**Point defects in crystals that contain germanium: calculated change in volume per atom, density of states near the Fermi level and distance to the site's neighbours**

This table holds calculated values, not measured ones: the change in volume per atom, density of states near the Fermi level and distance to the site's neighbours of 13 point defects in crystals that contain germanium, obtained with r2SCAN in VASP 6.6.1.

\begin{tabular}{lrrrrr}
\hline
crystal & crystal structure & defect & change in volume (\%) & DOS within 0.4 eV of the Fermi level (states/eV per atom) & mean distance to neighbours (Å) \\
\hline
Si3Ge4Sn2C & Imm2 & 25\% Bi & 8.26 & 0.142 & 2.690 \\
Ti3GeC2 & P6\_3/mmc & 16.7\% Zr & 4.22 & 0.298 & 2.223 \\
Ni4Pd3SiGe4 & I4mm & In-doped, cell of 24 atoms & 3.34 & 0.448 & 2.722 \\
TiGe2 & Fddd & 25\% Hf & 2.75 & 0.342 & 2.839 \\
Ta2W3Si8Ge2 & Fmm2 & 25\% Bi & 2.67 & 0.240 & 2.749 \\
Si3Ge2C & P3m1 & Sn-doped, cell of 24 atoms & 2.51 & 0.125 & 2.475 \\
Si7Ge & R3 & Bi-doped, cell of 32 atoms & 2.04 & 0.157 & 2.687 \\
Si3Ge3Sn2 & P3m1 & 16.7\% Al & 0.83 & 0.102 & 2.611 \\
Pt2SiGe & Pmma & As-doped, cell of 32 atoms & 0.63 & 0.225 & 2.575 \\
Hf2Ge & I4/mcm & 6.25\% Zr & 0.32 & 0.374 & 3.206 \\
Si2GeC & P-4m2 & 6.25\% Al & 0.32 & 0.099 & 2.088 \\
Si5GeC4 & Cm & 12.5\% N & -0.90 & 0.129 & 1.937 \\
SiGe3Sn2 & P3m1 & Ga-doped, cell of 24 atoms & -2.18 & 0.136 & 2.441 \\
\hline
\end{tabular}

Crystals with a larger distance to the site's neighbours mostly have a higher density of states near the Fermi level as well. Si3Ge4Sn2C with 25% Bi and Ti3GeC2 with 16.7% Zr go against this: with 2.690 Å against 2.223 Å, Si3Ge4Sn2C with 25% Bi has the larger distance to the site's neighbours, while its density of states near the Fermi level (0.142 states/eV per atom) is lower than that of Ti3GeC2 with 16.7% Zr (0.298 states/eV per atom). A similar distance to the site's neighbours does not guarantee a similar density of states near the Fermi level. Si3Ge4Sn2C with 25% Bi has 2.690 Å and In-doped Ni4Pd3SiGe4 has 2.722 Å, but their densities of states near the Fermi level are 0.142 states/eV per atom and 0.448 states/eV per atom.